# Calculated maximum atomic spin moment and distance to the site's neighbours for a set of point defects in crystals that contain indium

The table below collects the maximum atomic spin moment and distance to the site's neighbours of 10 point defects in crystals that contain indium, all of which were calculated at the PBE level with the unnamed code.

| crystal | crystal structure | defect | max. spin moment of an atom (μB) | mean distance to neighbours (Å) |
|---|---|---|---|---|
| GaInO3 | C2/m | Zn-doped, cell of 30 atoms | 0.195 | 1.96 |
| Ga3InO6 | Cm | N-doped, cell of 30 atoms | 0.625 | 1.98 |
| Al2Ga3InN6 | Cm | 25% Mn | 3.085 | 2.00 |
| GaInAg2O4 | P-6m2 | 12.5% N | 0.505 | 2.07 |
| ScInSiGeO7 | P1 | P-doped, cell of 33 atoms | 0.329 | 2.25 |
| Al3InO6 | R3 | Hg-doped, cell of 40 atoms | 0.153 | 2.26 |
| ScInO3 | R3c | Pb-doped, cell of 40 atoms | 0.146 | 2.37 |
| YSc2In2N5 | Immm | 4% Si | 0.212 | 2.57 |
| YSc5In2N8 | R3m | Si-doped, cell of 48 atoms | 0.145 | 2.64 |
| Al3Ga2InTe6 | – | Cd-doped, sheet, cell of 36 atoms | 0.105 | 2.79 |

Taken together, the entries show the distance to the site's neighbours falling as the maximum atomic spin moment grows in most cases, so that a larger maximum atomic spin moment mostly goes with a smaller distance to the site's neighbours. One pair that goes against it is GaInAg2O4 with 12.5% N and Zn-doped GaInO3. Although GaInAg2O4 with 12.5% N has the larger maximum atomic spin moment, 0.505 μB compared with 0.195 μB, its distance to the site's neighbours of 2.07 Å is larger than the 1.96 Å of Zn-doped GaInO3. Another case runs against the tendency. Although the maximum atomic spin moment of YSc2In2N5 with 4% Si (0.212 μB) is larger than that of Hg-doped Al3InO6 (0.153 μB), its distance to the site's neighbours, at 2.57 Å, is larger than the 2.26 Å found for Hg-doped Al3InO6. A mean distance to the site's neighbours of 2.15 Å is found for the 6 crystals that contain oxygen, whereas the others reach an average of 2.50 Å. At one end of the range of distances to the site's neighbours stands Cd-doped Al3Ga2InTe6 with 2.79 Å, at the other Zn-doped GaInO3 with 1.96 Å.